# Density, Debye temperature, elastic constant C44 and elastic constant C12 in a set of crystals that contain copper

For 11 crystals that contain copper the calculated density, Debye temperature, elastic constant C44 and elastic constant C12 are given below. The calculations used MACE-MPA-0 and were run in MACE 0.3.16.

| crystal | structure | density (g/cm³) | elastic Debye temperature (K) | C44 (GPa) | C12 (GPa) |
|---|---|---|---|---|---|
| CuAg | R-3m | 9.34 | 260.05 | 32 | 81.2 |
| AlCuAg2 | P3m1 | 7.97 | 265.08 | 33 | 70.4 |
| Cu2PtRh | P3m1 | 12.86 | 312.95 | 46 | 154.9 |
| Co2NiCu3 | P-3m1 | 8.92 | 400.74 | 50 | 117.7 |
| MnCuAg2 | P4/mmm | 8.70 | 246.97 | 64 | 66.4 |
| In2CuGeO6 | P-6m2 | 6.33 | 352.32 | 71 | 149.3 |
| Mn3Cu5Ag2 | P4/mmm | 8.27 | 269.18 | 75 | 62.7 |
| CuPd3 | I4/mmm | 10.80 | 291.99 | 78 | 137.4 |
| MnCu3 | Cu3Au type | 8.03 | 339.23 | 82 | 113.2 |
| NbCu6Mo | P4/mmm | 8.90 | 305.19 | 91 | 80.8 |
| Ni7Cu | Fm-3m | 8.93 | 472.35 | 129 | 165.3 |

On the whole, the Debye temperature rises with the elastic constant C12: where the elastic constant C12 is higher, the Debye temperature is mostly higher too. The tendency does not hold for Cu2PtRh and Co2NiCu3. Although Cu2PtRh has the higher elastic constant C12, 154.9 GPa compared with 117.7 GPa, its Debye temperature of 312.95 K is lower than the 400.74 K of Co2NiCu3.

Comparing CuAg with Mn3Cu5Ag2 gives one more exception. The Debye temperature of CuAg is lower than that of Mn3Cu5Ag2 (260.05 K and 269.18 K), even though CuAg has the higher elastic constant C12 (81.2 GPa and 62.7 GPa). The Debye temperature is highest for Ni7Cu, with 472.35 K, and lowest for MnCuAg2, with 246.97 K. For the 4 entries that contain silver, the mean Debye temperature is 260.32 K. The remaining entries give 353.54 K.